# Crystals of space group P-1: band gap on the k-point mesh and maximum atomic spin moment

We calculated the band gap on the k-point mesh and maximum atomic spin moment of 12 crystals of space group P-1 with r2SCAN, using VASP 6.6.1. The results are collected in the table. The structures used here had been relaxed beforehand with PBE+U. Zero stands for any gap under 0.1 eV.

| crystal | gap on the k-point mesh (eV) | max. spin moment of an atom (μB) |
|---|---|---|
| KHf2MnF11 | 4.64 | 4.7 |
| Li3Fe4SnO8 | 0.00 | 3.9 |
| TiFeRuO5 | 0.00 | 3.8 |
| Y4Mn3ZnO12 | 0.36 | 3.8 |
| K4Mn3O6 | 0.25 | 3.5 |
| CrBiSbO5 | 0.70 | 2.9 |
| Rb2KNiF6 | 1.09 | 2.2 |
| V2HgP4O14 | 0.63 | 1.9 |
| VCd3RhO6 | 0.00 | 1.8 |
| Cs4NiGe2O7 | 1.18 | 1.6 |
| Rb3NiF6 | 0.00 | 0.9 |
| TaVSb2O8 | 1.54 | 0.0 |

The maximum atomic spin moment was largest for KHf2MnF11 (4.7 μB) and smallest for TaVSb2O8 (0.0 μB). We found no clear connection between the maximum atomic spin moment and the band gap on the k-point mesh of these crystals. For the 3 crystals that contain manganese, the mean maximum atomic spin moment came to 4.0 μB, compared with 2.1 μB for the others.